Overview of longitudinal speed of sound, Young's modulus and volume per atom in crystals of space group C2/m

This page collects the longitudinal speed of sound, Young's modulus and volume per atom of 8 crystals of space group C2/m, as calculated with PBE in the unnamed code.

| crystal | longitudinal speed of sound (km/s) | Young's modulus (GPa) | volume per atom (Å³) |
|---|---|---|---|
| YAl5N6 | 9.589 | 354.8 | 9.6 |
| Nb3CN2 | 7.927 | 396.8 | 11.0 |
| CaBe2AsP | 6.745 | 129.4 | 16.9 |
| Hf3Ti2N5 | 6.621 | 393.4 | 11.0 |
| V2Mn2O7 | 6.150 | 93.2 | 12.6 |
| AlIn6N7 | 6.149 | 243.4 | 12.4 |
| Cd2As2O7 | 5.060 | 82.4 | 14.4 |
| Pb7SeS6 | 3.507 | 74.6 | 27.5 |

The Young's modulus is highest for Nb3CN2 and lowest for Pb7SeS6, at 396.8 GPa and 74.6 GPa respectively. A larger volume per atom tends to go with a lower Young's modulus, although not in every case.

Comparing Nb3CN2 and YAl5N6 shows an exception. The volume per atom is larger for Nb3CN2 (11.0 Å³) than for YAl5N6 (9.6 Å³). The Young's modulus, however, is higher for Nb3CN2 (396.8 GPa) than for YAl5N6 (354.8 GPa). V2Mn2O7 and AlIn6N7 have almost the same volume per atom (12.6 Å³ and 12.4 Å³), but their Young's modulus differs clearly: 93.2 GPa against 243.4 GPa. Of the crystals in the table, 4 contain nitrogen. Their mean Young's modulus is 347.1 GPa, while that of the others is 94.9 GPa.